Below are the outward shift of the neighbours, maximum shift of a host atom and maximum atomic spin moment of 9 point defects in crystals that contain lanthanum. They come from PBEsol calculations in the unnamed code.

| crystal | crystal structure | defect | mean outward shift of neighbours (Å) | max. shift of a host atom (Å) | max. spin moment of an atom (μB) |
|---|---|---|---|---|---|
| LiLa2FeO6 | R-3 | Fe-on-La antisite, cell of 40 atoms | -0.10 | 0.505 | 3.828 |
| Sr2LaRuO6 | R-3 | O vacancy, cell of 29 atoms | -0.06 | 1.224 | 1.208 |
| KLaTaFeO6 | P4mm | O vacancy (site 2 of 4), cell of 29 atoms | -0.06 | 0.402 | 3.395 |
| LaAlO3 | R-3c | Al vacancy, cell of 39 atoms | 0.09 | 0.130 | 0.203 |
| Ba2LaNbO6 | I4/m | Ba-on-La antisite, cell of 40 atoms | 0.10 | 0.128 | 0.135 |
| LaScO3 | Pnma | Sc vacancy, cell of 39 atoms | 0.11 | 0.220 | 0.266 |
| LaTaO4 | C2/c | La vacancy, cell of 23 atoms | 0.16 | 0.276 | 0.510 |
| LaY3O6 | P3m1 | Y vacancy (site 2 of 3), cell of 29 atoms | 0.24 | 0.647 | 0.356 |
| RbLaS2 | R-3m | La vacancy, cell of 27 atoms | 0.27 | 0.275 | 0.301 |

For maximum shift of a host atom, the O vacancy in Sr2LaRuO6 stands at the top with 1.224 Å. The Ba-on-La antisite in Ba2LaNbO6 stands at the bottom with 0.128 Å. Maximum atomic spin moment and maximum shift of a host atom mostly rise together. A larger maximum atomic spin moment usually comes with a larger maximum shift of a host atom. The Fe-on-La antisite in LiLa2FeO6 and the O vacancy in Sr2LaRuO6 go against this trend. The maximum atomic spin moment of the Fe-on-La antisite in LiLa2FeO6 is larger (3.828 μB against 1.208 μB). Yet its maximum shift of a host atom is smaller: 0.505 Å against 1.224 Å.